## Density and volume per atom of crystals of space group P6_3/mmc

The table below lists the density and volume per atom of 13 crystals of space group P6_3/mmc, calculated with MS2 in VASP. Note on the columns: the mean atomic mass is obtained from the formula, not from the calculations.

```
crystal  mean atomic mass (u)  density (g/cm³)  volume per atom (Å³)
C                        12.0              3.5                  5.62
SiO2                     20.0              2.0                 16.87
ScN                      29.5              3.6                 13.54
Ti2AlC                   33.7              4.1                 13.81
Cr2AlC                   35.7              5.5                 10.84
Na3Sb                    47.7              2.8                 28.50
Ge                       72.6              5.3                 22.97
AlW2C                   101.7             13.1                 12.90
ZnSn3                   105.4              7.5                 23.37
LaInPd2                 116.6              9.0                 21.64
PbS                     119.6              6.2                 32.12
La                      138.9              6.5                 35.76
ZnPb3                   171.7             10.8                 26.40
```

- In general, the larger the volume per atom, the higher the mean atomic mass, although the trend is not strict.
- Compare Na3Sb and LaInPd2: the volume per atom is 28.50 Å³ for Na3Sb and 21.64 Å³ for LaInPd2, so Na3Sb has the larger volume per atom. Its mean atomic mass, however, is lower: 47.7 u against 116.6 u.
- Likewise, SiO2 has a larger volume per atom than Cr2AlC, 16.87 Å³ against 10.84 Å³, while the mean atomic mass of SiO2 is lower than that of Cr2AlC, 20.0 u against 35.7 u.
- Of the crystals in the table, 4 contain carbon. Their mean volume per atom is 10.79 Å³, against 24.57 Å³ for the others.